Calculated net spin moments per atom of crystals of space group R3 that contain oxygen

Calculations with LDA+U in GPAW give the net spin moments per atom listed below for 9 crystals of space group R3 that contain oxygen. The structures entering these calculations were taken from an earlier relaxation with PBEsol. Unlike the other columns, the mean atomic mass is not calculated but taken from the formula.

| crystal | mean atomic mass (u) | net moment per atom (μB) |
|---|---|---|
| FeCoSb2O6 | 45.4 | 0.89 |
| MnNiBi2O6 | 62.8 | 0.50 |
| BaNbFe2O6 | 43.8 | 0.10 |
| FeNiBi2O6 | 62.8 | 0.60 |
| LaFeBi2O6 | 70.9 | 0.50 |
| Fe2BiAsO6 | 49.2 | 1.00 |
| MnFeSb2O6 | 45.0 | 0.71 |
| BaHfFe2O6 | 52.4 | 0.00 |
| Fe2BiSbO6 | 53.8 | 1.00 |

In this set of crystals, the mean atomic mass does not follow the net spin moment per atom in any recognizable way. The 3 crystals that contain antimony have a mean net spin moment per atom of 0.87 μB, while the others have a mean of 0.45 μB.